For 7 films with (001) faces that contain carbon we calculated the density of states near the Fermi level and work function with PBE in CP2K 2026.2, and the results are in the table below. Before these calculations, all structures were relaxed with PBEsol.

```json
[
  {"crystal": "Ta3V2C5(001)", "crystal structure": "Immm", "film": "7.7 Å", "DOS within 0.2 eV of the Fermi level (states/eV per atom)": 0.5, "work function (eV)": 4.24},
  {"crystal": "Nb3CN2(001)", "crystal structure": "Immm", "film": "4.7 Å", "DOS within 0.2 eV of the Fermi level (states/eV per atom)": 0.5, "work function (eV)": 3.62},
  {"crystal": "Si3SnC6(001)", "crystal structure": "–", "film": "8 Å, Sn at the surface", "DOS within 0.2 eV of the Fermi level (states/eV per atom)": 0.2, "work function (eV)": 3.90},
  {"crystal": "Ta2VC3(001)", "crystal structure": "Immm", "film": "4.6 Å", "DOS within 0.2 eV of the Fermi level (states/eV per atom)": 0.7, "work function (eV)": 4.27},
  {"crystal": "Zr3CN2(001)", "crystal structure": "Immm", "film": "19.5 Å", "DOS within 0.2 eV of the Fermi level (states/eV per atom)": 0.3, "work function (eV)": 2.52},
  {"crystal": "TaNb2C3(001)", "crystal structure": "I4/mmm", "film": "6.7 Å", "DOS within 0.2 eV of the Fermi level (states/eV per atom)": 0.4, "work function (eV)": 3.38},
  {"crystal": "W2C(001)", "crystal structure": "Pbcn", "film": "7.8 Å", "DOS within 0.2 eV of the Fermi level (states/eV per atom)": 0.6, "work function (eV)": 3.92}
]
```

There is a rough trend that the density of states near the Fermi level is higher where the work function is larger. The trend breaks for Si3SnC6(001) and TaNb2C3(001). Si3SnC6(001) has a work function of 3.90 eV and TaNb2C3(001) one of 3.38 eV, yet the density of states near the Fermi level is 0.2 states/eV per atom for Si3SnC6(001) and 0.4 states/eV per atom for TaNb2C3(001), so lower for Si3SnC6(001). Compare Si3SnC6(001) and W2C(001). Their work functions are close, 3.90 eV and 3.92 eV, while their densities of states near the Fermi level are clearly apart, 0.2 states/eV per atom and 0.6 states/eV per atom.